Computed volume per atom and density of states near the Fermi level for crystals of space group I4/mcm

Here we have 8 crystals of space group I4/mcm. For each one, the volume per atom and density of states near the Fermi level were calculated with LDA in CP2K.

| crystal | volume per atom (Å³) | DOS within 0.2 eV of the Fermi level (states/eV per atom) |
|---|---|---|
| NiSi2 | 11.877 | 0.3 |
| In2Cu | 18.671 | 0.4 |
| Zr2Si | 18.411 | 0.5 |
| MnSi2 | 11.960 | 0.6 |
| Ni2B | 8.239 | 0.6 |
| Zr2Ga | 19.155 | 0.9 |
| Zr2Ni | 17.068 | 1.0 |
| Mn2P | 10.214 | 1.2 |

In the table, Zr2Ga has the largest volume per atom. That value is 19.155 Å³. At the other end sits Ni2B, with 8.239 Å³. Sorting by volume per atom does not sort the density of states near the Fermi level. The two look unrelated in this set of crystals. Look at the 3 crystals that contain zirconium. On average their volume per atom is 18.211 Å³. For the rest it is 12.192 Å³.